**Band gaps of crystals of space group C2**

I ran revPBE calculations in GPAW for 14 crystals of space group C2, and the table collects their band gaps. I used structures that had already been relaxed with PBEsol. The mean atomic mass is not a calculated result. It follows from the formula.

```
crystal     band gap (eV)  mean atomic mass (u)
LiNbP3HO10            0.0                    22
TiTaSi2Ge2            0.0                    72
TiWSi2Ge2             0.0                    72
V2AlGaSe8             0.2                    69
TiVSi2Ge2             0.0                    50
Hf3Si3N8              1.8                    52
LiTaP3HO10            0.4                    28
Zn6Te4SeS             1.2                    84
Sc2Cu2SeS3            1.2                    49
TiNbSi2Ge2            0.0                    57
Li2TaNbO6             3.8                    38
Si3Ge3N8              3.0                    30
LaScHf2O7             4.4                    59
ScInSi2O7             3.7                    30
```

Averaged over the 3 crystals that contain scandium, the band gap is 3.1 eV, against 0.9 eV for the rest. I see no clear relation between mean atomic mass and band gap in this table.

Calculations of this kind don't show whether all of these crystals can be made. Some of them exist only on paper.